This update covers 7 films that contain scandium, with the surface energy, ionisation energy and electron affinity of each calculated with PBE in ABINIT 10.8.3.

| crystal | crystal structure | film | surface energy (J/m²) | ionisation energy (eV) | electron affinity (eV) |
|---|---|---|---|---|---|
| Sc2AlN3(001) | I4/mmm | 13.1 Å | 0.9 | 3.1 | 2.93 |
| ScN(001) | rock salt | 11.3 Å | 1.2 | 3.6 | 3.51 |
| Sc2InN3(10-10) | P-3m1 | 11.3 Å | 2.6 | 3.8 | 3.42 |
| Sc2AlIn2N5(010) | Imm2 | 4.6 Å | 0.8 | 4.1 | 2.87 |
| ScTaPd2Sn2(11-20) | R3m | 4.5 Å | 1.4 | 4.1 | 3.92 |
| Sc2GeTe3Se(010) | Imm2 | 5.9 Å | 0.2 | 4.7 | 4.19 |
| ScAl2P3(11-20) | P-6m2 | 3.6 Å | 0.6 | 5.1 | 4.65 |

At the top end of the electron affinity column is ScAl2P3(11-20) (4.65 eV), and at the bottom end is Sc2AlIn2N5(010) (2.87 eV). Where the ionisation energy is higher, the electron affinity is usually larger too. Sc2AlIn2N5(010) and ScN(001) go against this. The ionisation energy of Sc2AlIn2N5(010) is higher (4.1 eV versus 3.6 eV), but its electron affinity, 2.87 eV, is smaller than the 3.51 eV of ScN(001).